# Volume per atom, density and formation energy for a set of crystals that contain niobium

The volume per atom, density and formation energy listed here for 11 crystals that contain niobium are calculated values. We obtained them with PBEsol in the unnamed code. Keep in mind that the mean atomic mass is fixed by the formula alone and is not a calculated result.

| crystal | structure | volume per atom (Å³) | mean atomic mass (u) | density (g/cm³) | formation energy (eV/atom) |
|---|---|---|---|---|---|
| LaLuNb2S8 | I-4 | 22.6 | 63.0 | 4.630 | -1.268 |
| NbP | rock salt | 15.8 | 61.9 | 6.499 | -0.698 |
| Nb5V4W | P4/mmm | 15.6 | 85.2 | 9.099 | 0.043 |
| NbIr6Ge6 | P6/mmm | 15.4 | 129.4 | 13.923 | -0.135 |
| NbAlRhMo | P4mm | 15.2 | 79.7 | 8.725 | -0.354 |
| NbWSi3Ge | P4mm | 14.2 | 72.3 | 8.430 | -0.436 |
| Ta8Nb2C5 | C2/m | 13.7 | 112.9 | 13.729 | -0.643 |
| YNbO4 | P-4m2 | 11.3 | 41.0 | 6.037 | -3.032 |
| Nb2Cr2CN | P4mm | 11.1 | 52.6 | 7.871 | -0.637 |
| HfNb2N3 | C2/m | 10.8 | 67.7 | 10.392 | -1.417 |
| Nb2CN | Pmmn | 10.8 | 53.0 | 8.146 | -0.919 |

The highest formation energy here is that of Nb5V4W, 0.043 eV/atom, and the lowest is that of YNbO4, -3.032 eV/atom. As a rule, the formation energy is higher where the mean atomic mass is higher. This is a tendency, not a strict law. HfNb2N3 and Nb2Cr2CN are an example where the tendency fails: the mean atomic mass of HfNb2N3 is higher (67.7 u against 52.6 u), and still its formation energy, -1.417 eV/atom, is lower than the -0.637 eV/atom found for Nb2Cr2CN.